Results for crystals of space group R-3m: density of states near the Fermi level, density and volume per atom

Each row gives the calculated density of states near the Fermi level, density and volume per atom for one of 8 crystals of space group R-3m. The calculations used r2SCAN, run in the unnamed code.

```
crystal  DOS within 0.2 eV of the Fermi level (states/eV per atom)  density (g/cm³)  volume per atom (Å³)
Ba2N                                                           0.5            4.492                35.568
AlCd                                                           0.3            5.970                19.387
Ta4W3                                                          0.9           17.228                17.560
Hf4NbN5                                                        0.3           12.738                11.431
HfTiCN                                                         0.3            9.542                10.980
Nb5CN4                                                         0.4            8.136                10.870
NbMoN2                                                         0.7            8.642                10.417
Ti4C3O                                                         0.4            4.997                10.114
```

No crystal in the table exceeds the density of Ta4W3, which is 17.228 g/cm³. None falls below that of Ba2N, which is 4.492 g/cm³. Knowing the density of a crystal in this table says little about its density of states near the Fermi level.